### Crystals that contain oxygen: calculated band gaps

We calculated the band gaps of 9 crystals that contain oxygen with optB88-vdW in VASP 6.6.1. The results are collected in the table below. All structures had first been relaxed with r2SCAN. The properties were then calculated with another method. The mean atomic mass in the table is not a result of the calculations. It follows directly from the chemical formula.

```json
[
  {"crystal": "SrCu2O3", "structure": "Cmmm", "band gap (eV)": 0.00, "mean atomic mass (u)": 43.8},
  {"crystal": "Nb3WO8", "structure": "C2/m", "band gap (eV)": 0.00, "mean atomic mass (u)": 49.2},
  {"crystal": "Mg4Zn3O7", "structure": "R-3m", "band gap (eV)": 2.15, "mean atomic mass (u)": 29.0},
  {"crystal": "Ca3MgO4", "structure": "Cmmm", "band gap (eV)": 3.92, "mean atomic mass (u)": 26.1},
  {"crystal": "Ba2TiTaO6", "structure": "Fm-3m", "band gap (eV)": 0.00, "mean atomic mass (u)": 59.9},
  {"crystal": "Nb3SnPb2O9", "structure": "P-3m1", "band gap (eV)": 0.00, "mean atomic mass (u)": 63.7},
  {"crystal": "ScAlO3", "structure": "Cm", "band gap (eV)": 3.07, "mean atomic mass (u)": 24.0},
  {"crystal": "Zn2CdO3", "structure": "Cmc2_1", "band gap (eV)": 0.34, "mean atomic mass (u)": 48.5},
  {"crystal": "V2MoO8", "structure": "Cmm2", "band gap (eV)": 0.96, "mean atomic mass (u)": 29.6}
]
```

The table shows a tendency for the mean atomic mass to decrease as the band gap increases. Some crystals do not fit this tendency. Ca3MgO4 and ScAlO3 do not follow this tendency. Ca3MgO4 has the larger band gap (3.92 eV against 3.07 eV), but its mean atomic mass is higher (26.1 u against 24.0 u).